The table below lists the defect formation energy and density of states near the Fermi level of 10 niobium vacancies. All values were calculated with PBEsol in CP2K.

| crystal | crystal structure | defect | defect formation energy (eV) | DOS within 0.4 eV of the Fermi level (states/eV per atom) |
|---|---|---|---|---|
| TaNbN2 | Pmm2 | Nb vacancy (site 1 of 2), cell of 23 atoms | 3.97 | 0.290 |
| TaNb5C6 | P-6 | Nb vacancy (site 4 of 4), cell of 35 atoms | 6.68 | 0.338 |
| TaNbW2 | P2/m | Nb vacancy, cell of 31 atoms | 3.95 | 0.696 |
| ZrNb2 | cubic Laves | Nb vacancy, cell of 23 atoms | 1.37 | 1.241 |
| TaNb2N3 | P-6m2 | Nb vacancy, +1.5% biaxial strain in the (0001) plane, cell of 23 atoms | 3.93 | 0.295 |
| TaNb5C2N4 | Cm | Nb vacancy (site 3 of 5), cell of 23 atoms | 3.13 | 0.343 |
| TiNbC2 | R-3m | Nb vacancy, cell of 27 atoms | 6.72 | 0.280 |
| NbW3Mo3 | R3m | Nb vacancy, cell of 27 atoms | 4.16 | 0.540 |
| Nb3Ge | Pm-3n | Nb vacancy, cell of 31 atoms | 1.81 | 0.967 |
| NbN | NiAs type | Nb vacancy, cell of 35 atoms | −0.29 | 0.261 |

The lowest defect formation energy in this set, −0.29 eV, belongs to the Nb vacancy in NbN, and the highest defect formation energy, 6.72 eV, belongs to the Nb vacancy in TiNbC2. The density of states near the Fermi level does not follow the defect formation energy in any clear way for the crystals listed here.

Here the defects carry no charge. Atoms are taken from or given to the pure elements when the energies are calculated.